## Status of the Debye temperature, maximum zone-centre phonon frequency without LO shift and elastic constant C44 calculations for crystals of space group I4/mmm

So far I have finished 10 crystals of space group I4/mmm. The table shows their Debye temperature, maximum zone-centre phonon frequency without LO shift and elastic constant C44, all calculated with PET-OMat-S in UPET.

```
crystal    elastic Debye temperature (K)  max. phonon at Γ, no LO shift (cm⁻¹)  C44 (GPa)
Ta3Nb2                            161.24                                183.86      13.52
Na5Cd2As3                         248.81                                204.15      20.40
NiIr2Si6                          299.96                                378.25      45.76
AlCuPd2                           344.55                                265.37      82.99
Hf4CN2                            421.44                                641.55     114.95
Mn3Fe2                            438.16                                269.48     117.99
Ta2NbC3                           563.09                                599.89     138.42
Ti2Nb3N5                          627.74                                557.14      69.05
HfTi6N7                           732.45                                602.87     128.27
YSc4N5                            787.27                                621.83     146.92
```

As far as I can see, the elastic constant C44 tends to follow the Debye temperature: where the Debye temperature is higher, the elastic constant C44 is usually higher too. The trend fails for Ti2Nb3N5 and Hf4CN2. Ti2Nb3N5 leads in Debye temperature, 627.74 K to 421.44 K, and yet its elastic constant C44 of 69.05 GPa is lower than the 114.95 GPa of Hf4CN2. I find the highest elastic constant C44 for YSc4N5, at 146.92 GPa, and the lowest elastic constant C44 for Ta3Nb2, at 13.52 GPa. Averaged over the 4 crystals that contain nitrogen, the elastic constant C44 is 114.80 GPa. For the rest it is 69.85 GPa.